We calculated the lattice parameter a and band gap of 9 crystals of space group I4/mcm that contain tellurium with PBEsol, using the unnamed plane-wave code. The results are given in the table.

| crystal | a (Å) | band gap (eV) |
|---|---|---|
| RbInTe2 | 8.7639 | 1.030 |
| KAlTe2 | 8.4966 | 1.629 |
| KInTe2 | 8.5541 | 0.917 |
| GaTe | 7.9811 | 0.000 |
| LuAgTe2 | 7.0398 | 0.000 |
| LuInTe2 | 8.1169 | 0.000 |
| KLuTe2 | 8.5296 | 1.515 |
| NaInTe2 | 8.2186 | 0.543 |
| GaAgTe2 | 7.7878 | 0.000 |

The series NaInTe2 0.543 eV, KInTe2 0.917 eV, RbInTe2 1.030 eV shows a band gap that rises with each step down the group. There is a tendency for the band gap to increase with the lattice parameter a. Compare RbInTe2 and KAlTe2. The lattice parameter a is 8.7639 Å for RbInTe2 and 8.4966 Å for KAlTe2. The band gap of RbInTe2, 1.030 eV, is nevertheless smaller than that of KAlTe2, 1.629 eV. The mean band gap is 1.354 eV over the 3 crystals that contain potassium and 0.262 eV over the remaining ones. KAlTe2 and KInTe2 have nearly the same lattice parameter a, 8.4966 Å and 8.5541 Å. Their band gaps differ clearly, 1.629 eV against 0.917 eV.